**How crystals of three elements compare in mean nearest-neighbour distance and formation energy**

SIESTA 5.4.2 calculations at the WC level supplied the mean nearest-neighbour distance and formation energy of the 10 crystals of three elements collected here. One column stands apart: the mean atomic mass follows from the composition, not from the calculations.

```
crystal	mean nearest-neighbour distance (Å)	mean atomic mass (u)	formation energy (eV/atom)
Cd2SiO4 (I4/mmm)	1.936	45	-1.7271
Nb3N2O3 (Cmc2_1)	1.972	44	-2.0171
Ta2NbC3 (Ima2)	2.153	82	-0.1634
NbTeF2 (P4/mmm)	2.193	65	-1.8554
WMoS6 (P4mm)	2.215	59	-0.1333
Cd2PbS3 (Cmmm)	2.630	88	-0.3378
Cd2Hg5Se7 (R3m)	2.673	127	-0.3538
K4ZnAs2 (C222_1)	2.925	53	-0.4665
Pb3TeSe2 (Immm)	3.083	151	-0.5351
Pb2TeSe (P4/mmm)	3.160	155	-0.4691
```

Sorting the table by mean atomic mass reveals a broad trend: crystals with a higher mean atomic mass mostly have a larger mean nearest-neighbour distance too. The rule does not hold for every pair. Ta2NbC3 has a higher mean atomic mass than K4ZnAs2 (82 u against 53 u), yet a smaller mean nearest-neighbour distance (2.153 Å against 2.925 Å). Across the table, mean nearest-neighbour distances run from 1.936 Å for Cd2SiO4 to 3.160 Å for Pb2TeSe.